Below, 15 crystals of three elements are listed together with their longitudinal speed of sound and band gap. All values were computed in VASP 6.6.1 with r2SCAN.

| crystal | structure | longitudinal speed of sound (km/s) | band gap (eV) |
|---|---|---|---|
| KCaF3 | cubic perovskite | 6.0 | 7.10 |
| Al3SbAs2 | Cmcm | 5.0 | 0.00 |
| NbCu3Se4 | I-42m | 4.0 | 0.33 |
| Ca5Se4S | Immm | 5.4 | 2.54 |
| TlBiO3 | cubic perovskite | 4.5 | 0.00 |
| BeSnSb2 | I-42d | 4.2 | 0.28 |
| NbW4Mo | C2/m | 5.5 | 0.00 |
| CaSn3Se4 | Pm-3m | 4.1 | 0.00 |
| TiAlNi2 | Heusler | 6.6 | 0.00 |
| Pt4SeS3 | Pm-3m | 4.2 | 0.00 |
| Sc3InC | Pm-3m | 6.9 | 0.00 |
| ZrTaC2 | P-3m1 | 7.4 | 0.00 |
| InCuTe2 | I-42d | 3.6 | 0.44 |
| Ca3MgSe4 | Pm-3m | 5.2 | 1.80 |
| IrSbSe | P2_13 | 4.9 | 1.46 |

Band gap and longitudinal speed of sound do not appear to be related in any clear way here. The longitudinal speed of sound ranges from 3.6 km/s for InCuTe2 to 7.4 km/s for ZrTaC2.